### Computed maximum zone-centre phonon frequency without LO shift and Debye temperature across crystals that contain niobium

This table brings together the maximum zone-centre phonon frequency without LO shift and Debye temperature of 7 crystals that contain niobium. The numbers come from calculations with PET-OMAD-S in UPET.

```
crystal            max. phonon at Γ, no LO shift (cm⁻¹)  elastic Debye temperature (K)
Nb3WMo3 (R3m)                                     233.1                            231
Ta3Nb3Al2 (R32)                                   281.8                            299
NbPt2 (Immm)                                      197.8                            330
NbVMo2 (P2/m)                                     262.0                            343
TiNb2N3 (Cmcm)                                    695.6                            695
Ti2NbRu3 (P4/mmm)                                 338.0                            416
TiNbMo2Si8 (Pm)                                   409.2                            543
```

There is a general tendency for a higher maximum zone-centre phonon frequency without LO shift to come with a higher Debye temperature, with some exceptions. An exception to this trend shows up with NbPt2 and Nb3WMo3. Although NbPt2 has the higher Debye temperature of the two (330 K against 231 K), its maximum zone-centre phonon frequency without LO shift is lower, at 197.8 cm⁻¹ against 233.1 cm⁻¹.